A comparison of Poisson's ratio, lattice parameter a, density and Debye temperature in crystals of the CsCl type

Calculations with PET-MAD-S 1.6 in UPET 0.3.1 provided the Poisson's ratio, lattice parameter a, density and Debye temperature of 7 crystals of the CsCl type, which are presented in the following table.

| crystal | Poisson's ratio | a (Å) | density (g/cm³) | elastic Debye temperature (K) |
|---|---|---|---|---|
| LiMg | 0.2601 | 3.430 | 1.29 | 417.1 |
| ScCd | 0.2705 | 3.532 | 5.93 | 288.2 |
| YCd | 0.2926 | 3.738 | 6.40 | 247.8 |
| LaCd | 0.3971 | 3.919 | 6.93 | 133.1 |
| RuSi | 0.2624 | 2.914 | 8.67 | 551.9 |
| YAu | 0.3288 | 3.599 | 10.18 | 202.0 |
| TiOs | 0.2999 | 3.089 | 13.41 | 365.8 |

For most pairs of crystals in the table, the one with the higher Poisson's ratio has the lower Debye temperature. RuSi and LiMg go against this tendency. RuSi has the higher Poisson's ratio of the two (0.2624 against 0.2601). Yet its Debye temperature is higher: 551.9 K against 417.1 K.